**Minimum direct gap and ionisation energy for a set of films with (010) faces**

We report the minimum direct gap and ionisation energy of 7 films with (010) faces, calculated at the optB88-vdW level with SIESTA. We used structures previously relaxed at the r2SCAN level.

```
crystal           crystal structure    film  minimum direct gap (eV)  ionisation energy (eV)
Sc3AlN4(010)                   C2/m   4.6 Å                     0.41                    3.52
SnPb4Te2S3(010)                I4mm   9.3 Å                     0.45                    4.16
Ge2Sb2Te5(010)                   Cm  12.0 Å                     0.58                    4.60
GaIn3Sb2As2(010)                 Cm   6.6 Å                     0.54                    4.81
MgZnO2(010)                  Pmc2_1  11.2 Å                     1.89                    5.07
Al4CO4(010)                  Cmc2_1   8.6 Å                     0.48                    5.69
Cd5Se2S3(010)                    Cm   6.3 Å                     1.75                    5.82
```

Cd5Se2S3(010) shows the highest ionisation energy in the table, at 5.82 eV, while Sc3AlN4(010) shows the lowest, at 3.52 eV. Crystals with a higher ionisation energy tend to have a larger minimum direct gap as well. Al4CO4(010) and Ge2Sb2Te5(010) go against this trend: Al4CO4(010) has the higher ionisation energy of the two (5.69 eV against 4.60 eV), yet its minimum direct gap is smaller (0.48 eV against 0.58 eV).